For 13 crystals that contain antimony, the table gives density and volume per atom. The values come from LDA calculations run in SIESTA. The mean atomic mass follows directly from each formula and is not a result of the calculations.

```
crystal,structure,density (g/cm³),volume per atom (Å³),mean atomic mass (u)
ZnSbAsO,P4/nmm,6.98,16.54,69.52
GaInSbN,R3m,6.89,19.31,80.08
HfCrSb2,P-3m1,9.30,21.16,118.50
In7Au4Sb,Amm2,10.34,22.93,142.78
Ga2In2SbP3,Amm2,4.95,24.47,72.97
Al3Ga2Sb4P,R3m,4.59,26.73,73.84
AlIn2SbAs2,I-4m2,5.25,27.83,88.04
BiSbTe2Se,C2/m,7.33,30.11,132.98
InSbTe3,R3m,6.76,30.44,123.88
InSb3Te6,Pm,6.68,30.98,124.57
Sb8Te9,R-3m,6.64,31.20,124.85
Ba2PbSb2,Cmc2_1,6.54,36.82,145.08
Ba3SrBiSb,Imm2,5.81,39.58,138.39
```

As a rule, the entries with a higher mean atomic mass are also those with a larger volume per atom. The trend does not hold for In7Au4Sb and InSbTe3. Although the mean atomic mass of In7Au4Sb is higher (142.78 u versus 123.88 u), its volume per atom is smaller (22.93 Å³ versus 30.44 Å³). Likewise, HfCrSb2 has a higher mean atomic mass than Al3Ga2Sb4P, 118.50 u compared with 73.84 u, while its volume per atom is smaller, with 21.16 Å³ for HfCrSb2 and 26.73 Å³ for Al3Ga2Sb4P. Close in mean atomic mass, at 142.78 u and 145.08 u, the crystals In7Au4Sb and Ba2PbSb2 are far apart in volume per atom, at 22.93 Å³ and 36.82 Å³.